Results for crystals of space group R-3m that contain palladium: Fermi velocity, volume per atom, density of states near the Fermi level and density

Calculations were carried out with VASP 6.6.1 at the LDA level for 6 crystals of space group R-3m that contain palladium. The Fermi velocity, volume per atom, density of states near the Fermi level and density obtained are listed below.

| crystal | mean Fermi velocity (×10⁵ m/s) | volume per atom (Å³) | DOS within 0.2 eV of the Fermi level (states/eV per atom) | density (g/cm³) |
|---|---|---|---|---|
| ZnPd | 8.021 | 13.786 | 0.374 | 10.3 |
| ZnPd3 | 4.108 | 13.876 | 0.768 | 11.5 |
| PdPt | 3.595 | 14.488 | 1.787 | 17.3 |
| CoPd | 3.538 | 12.389 | 1.094 | 11.1 |
| Fe3Pd | 3.232 | 11.958 | 0.972 | 9.5 |
| NiPdO2 | 3.156 | 10.132 | 0.608 | 8.1 |

The volume per atom and the density are found to rise together in most cases. ZnPd goes against this: its volume per atom is larger than that of CoPd (13.786 Å³ against 12.389 Å³), yet its density is lower (10.3 g/cm³ against 11.1 g/cm³). For the density, the mean atomic mass is divided by the volume per atom. When u and Å³ are used, a factor of 1.6605 yields the density in g/cm³.